**Results for crystals with the half-Heusler structure: lattice parameter a, bulk modulus, elastic constant C44 and Young's modulus**

Here you find 11 crystals with the half-Heusler structure. For each of them, the lattice parameter a, bulk modulus, elastic constant C44 and Young's modulus were calculated with PBEsol in GPAW 26.7.0, and the table shows the results.

| crystal | a (Å) | bulk modulus (GPa) | C44 (GPa) | Young's modulus (GPa) |
|---|---|---|---|---|
| TiFeTe | 5.81 | 162.82 | 70 | 211 |
| LiAlSn | 6.39 | 48.07 | 39 | 80 |
| LiAlGe | 5.98 | 60.15 | 56 | 119 |
| TiNiGe | 5.59 | 162.61 | 100 | 231 |
| TiNiSi | 5.52 | 172.60 | 110 | 253 |
| ScAuSn | 6.42 | 102.43 | 61 | 128 |
| LuNiBi | 6.30 | 96.06 | 52 | 145 |
| TiOsTe | 6.09 | 176.06 | 67 | 175 |
| LiInSn | 6.67 | 40.38 | 30 | 61 |
| TiPtSi | 5.85 | 179.75 | 95 | 193 |
| TiPdGe | 5.89 | 151.23 | 78 | 148 |

- Of all crystals in the table, TiPtSi has the highest bulk modulus (179.75 GPa), and LiInSn has the lowest bulk modulus (40.38 GPa).
- Crystals with a higher Young's modulus tend to have a higher bulk modulus as well.
- TiNiGe and TiOsTe go against this tendency. The Young's modulus is 231 GPa for TiNiGe and 175 GPa for TiOsTe, so it is higher for TiNiGe, but the bulk modulus of TiNiGe is lower: 162.61 GPa compared with 176.06 GPa.
- TiNiSi is another exception. Its Young's modulus of 253 GPa is higher than the value of 193 GPa for TiPtSi, yet its bulk modulus, 172.60 GPa, is lower than that of TiPtSi (179.75 GPa).
- On average, the bulk modulus is 49.53 GPa for the 3 crystals that contain lithium. For the remaining crystals it is 150.44 GPa.